Listed below are 10 point defects in crystals that contain gallium with their distance to the site's neighbours and maximum gap near the Fermi level, as obtained from PBEsol calculations in Quantum ESPRESSO.

| crystal | crystal structure | defect | mean distance to neighbours (Å) | max. gap near the Fermi level (eV) |
|---|---|---|---|---|
| GaSb | zinc blende | 25% Ge | 2.463 | 0.2 |
| AlGa2P3 | P3m1 | 25% Si | 2.285 | 0.4 |
| GaIn2P3 | P3m1 | Zn-doped, cell of 36 atoms | 2.406 | 0.5 |
| Ga2InN3 | P6_3mc | Zn-doped, cell of 36 atoms | 1.991 | 0.6 |
| Ga2CdGeN4 | I-4 | Hg-doped, +1.5% biaxial strain in the (001) plane, cell of 32 atoms | 2.240 | 0.7 |
| Ga4InP5 | R3m | 25% Zn | 2.355 | 0.9 |
| AlGaIn2O6 | P-6m2 | 16.7% F | 1.968 | 1.0 |
| GaInO3 | R3c | 12.5% Mo | 2.098 | 1.9 |
| Al5GaN6 | P3m1 | 20% Si | 1.853 | 2.7 |
| Al2GaB2N5 | Cm | 25% Mg | 2.000 | 2.9 |

The distance to the site's neighbours is largest for GaSb with 25% Ge (2.463 Å) and smallest for Al5GaN6 with 20% Si (1.853 Å). A larger maximum gap near the Fermi level mostly goes with a smaller distance to the site's neighbours in this set. The tendency does not hold in every case. Compare Ga4InP5 with 25% Zn and Zn-doped Ga2InN3: the former has the larger maximum gap near the Fermi level (0.9 eV against 0.6 eV), but its distance to the site's neighbours is larger (2.355 Å against 1.991 Å). The 3 crystals that contain phosphorus have a mean distance to the site's neighbours of 2.349 Å, the remaining ones a mean of 2.088 Å.